Calculated minimum direct gaps of crystals that contain phosphorus

The minimum direct gaps of 12 crystals that contain phosphorus in this table come from MGGAC calculations in VASP 6.6.1. Before these calculations, each structure was relaxed with r2SCAN. The atomic mass column is taken from the chemical formula alone.

| crystal | mean atomic mass (u) | minimum direct gap (eV) |
|---|---|---|
| Al2GaPN2 (Cm) | 30 | 0.80 |
| Ge3P4 (P-43m) | 49 | 0.87 |
| Si3P4 (P-43m) | 30 | 1.14 |
| Sn3P4 (P-43m) | 69 | 1.60 |
| RhPSe (P2_13) | 71 | 1.99 |
| Al4InSb4P (I-4) | 74 | 2.20 |
| Al5As4P (Imm2) | 47 | 2.28 |
| AlIn3P4 (P-43m) | 62 | 2.40 |
| AlGa2P3 (I-4m2) | 43 | 2.54 |
| Al5InP6 (P3m1) | 36 | 2.79 |
| KInP2S7 (C2) | 40 | 3.09 |
| AlP (zinc blende) | 29 | 4.47 |

Minimum direct gap ranges from 0.80 eV for Al2GaPN2 to 4.47 eV for AlP. The mean atomic mass does not follow the minimum direct gap in any clear way here. Going down the group gives no steady trend in the minimum direct gap: Si3P4 1.14 eV, Ge3P4 0.87 eV, Sn3P4 1.60 eV.